Calculated mean nearest-neighbour distance and surface energy of films with (100) faces

The following table gives the mean nearest-neighbour distance and surface energy of 11 films with (100) faces, as calculated with PET-MAD-S 1.6 in UPET.

```
crystal        crystal structure    film  mean nearest-neighbour distance (Å)  surface energy (J/m²)
PbClF(100)                P4/nmm   8.1 Å                               2.5240                    0.3
TiS2(100)                 Pca2_1  12.2 Å                               2.3404                    0.8
SiO2(100)                 Pna2_1   5.1 Å                               1.6130                    0.8
YSc2InN4(100)             I4/mmm  11.6 Å                               2.2537                    1.1
TaNbC2(100)                 C2/m  15.7 Å                               2.1699                    1.5
Al6CuRu2(100)               C2/m   4.2 Å                               2.5766                    1.6
TaReSi4(100)                C2/m  15.8 Å                               2.5674                    1.7
RuAs2(100)                  Pnnm  10.9 Å                               2.4165                    2.1
HfTiN(100)                  Cmmm   3.5 Å                               2.1292                    2.3
HfSi(100)                   Pnma  13.6 Å                               2.5445                    2.7
ZrTa5C6(100)                C2/m   9.6 Å                               2.1542                    3.7
```

No clear relation between the surface energy and the mean nearest-neighbour distance was evident in this table. Of the crystals in the table, Al6CuRu2(100) had the largest mean nearest-neighbour distance, at 2.5766 Å, and SiO2(100) the smallest, at 1.6130 Å.